The table below lists bulk modulus, Poisson's ratio, formation energy and shear modulus for 7 crystals that contain scandium, calculated with revPBE in SIESTA 5.4.2.

| crystal | structure | bulk modulus (GPa) | Poisson's ratio | formation energy (eV/atom) | shear modulus (GPa) |
|---|---|---|---|---|---|
| ScGaO3 | cubic perovskite | 99.30 | 0.4006 | −1.4860 | 21.1 |
| ScAlAg2O4 | P-3m1 | 124.64 | 0.3517 | −1.9785 | 41.0 |
| ScInO3 | cubic perovskite | 118.41 | 0.3451 | −1.7569 | 40.9 |
| ScInN2 | P-4m2 | 121.89 | 0.3401 | −0.8056 | 43.6 |
| ScGaO3 | R32 | 170.34 | 0.3083 | −2.5054 | 74.9 |
| LaScO3 | cubic perovskite | 150.92 | 0.2460 | −3.2950 | 92.3 |
| YSc2N3 | P-3m1 | 172.04 | 0.1940 | −1.8813 | 132.3 |

The Poisson's ratio is highest for ScGaO3 (cubic perovskite), with 0.4006, and lowest for YSc2N3, with 0.1940. There is a tendency for the Poisson's ratio to go down as the shear modulus goes up, with some exceptions. For ScAlAg2O4 and ScInO3 the order is different: ScAlAg2O4 has the higher shear modulus (41.0 GPa versus 40.9 GPa), while its Poisson's ratio (0.3517) is higher than that of ScInO3 (0.3451).